Listed below are the mean nearest-neighbour distance and band gap of 17 films that contain sulfur. All values were calculated with PBE in the unnamed code.

```
crystal            crystal structure                    film  mean nearest-neighbour distance (Å)  band gap (eV)
Cd3TeS2(11-20)                 P-3m1                   8.0 Å                                2.602          0.359
CuAsS(010)                      Pnma                   7.7 Å                                2.256          0.000
Cu2GeS3(010)                      Cc                   5.7 Å                                2.245          0.000
ZnS(10-10)                    P6_3mc                   7.8 Å                                2.237          0.947
Ag2S(010)                       Cmcm                  11.1 Å                                2.419          1.393
Pb3Se2S(001)                    Immm                   6.5 Å                                2.975          0.000
TeS2(001)                          –  10 Å, S at the surface                                2.581          0.000
Zn6Cd2TeS7(11-20)                  –  8 Å, Te at the surface                                2.344          2.236
KBiS2(10-10)                    R-3m                   6.0 Å                                2.747          0.000
KYS2(11-20)                     R-3m                   8.1 Å                                2.766          2.527
CoMo2S4(110)                    C2/m                   9.2 Å                                2.300          0.000
BeS(110)                 zinc blende                  15.5 Å                                2.081          2.786
NaBiS2(11-20)                   R-3m                  12.2 Å                                2.676          1.700
TaAgS3(110)                     Cmcm                   9.9 Å                                2.429          0.235
Pd3Te4S2(10-10)                    –  11 Å, S at the surface                                2.561          0.000
LaAgSO(100)                   P4/nmm                  12.3 Å                                2.447          1.137
AuPS4(100)                       I-4                   6.6 Å                                2.119          1.080
```

The band gap and the mean nearest-neighbour distance show no clear relation in this table. Pb3Se2S(001) has the largest mean nearest-neighbour distance in the table (2.975 Å), and BeS(110) has the smallest mean nearest-neighbour distance (2.081 Å).